For 10 crystals of space group P-3m1 that contain oxygen, the table gives the band gaps as calculated with HSE06 in VASP. Before the calculations, each structure was relaxed with PBEsol. The column of mean atomic mass comes from the formula, not from the calculations.

| crystal | band gap (eV) | mean atomic mass (u) |
|---|---|---|
| Na2NiO2 | 0.00 | 27.3 |
| ScAlCu2O4 | 3.48 | 32.9 |
| LaScAl2O6 | 5.21 | 33.4 |
| K2Al2Sb2O7 | 4.50 | 37.5 |
| Rb2Al2Sb2O7 | 4.62 | 44.6 |
| Cs2Al2Sb2O7 | 4.71 | 51.9 |
| Sr2NiPtO6 | 2.46 | 52.5 |
| Ga2InBiO6 | 2.08 | 55.9 |
| BaSr2Hf3O9 | 5.22 | 66.1 |
| Cs6Cu2SO | 2.40 | 97.3 |

The band gap ranges from 0.00 eV for Na2NiO2 to 5.22 eV for BaSr2Hf3O9. The band gap and the mean atomic mass show no clear relation in this table. For LaScAl2O6 and BaSr2Hf3O9, the band gap is almost the same (5.21 eV, 5.22 eV), while the mean atomic mass differs clearly (33.4 u, 66.1 u). For the 5 crystals that contain aluminium, the mean band gap is 4.50 eV, compared with 2.43 eV for the rest. The band gap grows at each step along K2Al2Sb2O7 4.50 eV, Rb2Al2Sb2O7 4.62 eV, Cs2Al2Sb2O7 4.71 eV, in which one element moves down its group.